## Crystals that contain silicon: densities of states at the Fermi level

The following table gathers calculated densities of states at the Fermi level for 12 crystals that contain silicon. The calculations were performed in FLEUR MaX-R8.1 at the PBEsol level. Unlike the other columns, the mean atomic mass is fixed by the formula alone and was not calculated.

| crystal | structure | mean atomic mass (u) | DOS at the Fermi level (states/eV per atom) |
|---|---|---|---|
| CoNiSi2Ge2 | R-3m | 53.18 | 0.2 |
| CoPdSi2Ge2 | R-3m | 61.13 | 0.3 |
| Ti4In2SiO | P-3m1 | 58.15 | 0.8 |
| PtSi | P4/nmm | 111.58 | 0.1 |
| HfCoPdSi2 | I-4m2 | 80.00 | 0.6 |
| HfCoPtSi2 | I-4m2 | 97.73 | 0.5 |
| HfVCoSi2 | I-4m2 | 68.91 | 0.6 |
| Co3W3SiGe2 | P-6 | 100.18 | 1.0 |
| CoRuSi4 | P4/mmm | 45.39 | 0.4 |
| NiSi | P6_3/mmc | 43.39 | 0.5 |
| NiPtSi | P6_3/mmc | 93.95 | 0.5 |
| CoRuSi2Ge2 | R-3m | 60.24 | 0.3 |

The density of states at the Fermi level ranges from 0.1 states/eV per atom for PtSi to 1.0 states/eV per atom for Co3W3SiGe2. Within this table, the density of states at the Fermi level and the mean atomic mass show no clear relation to one another.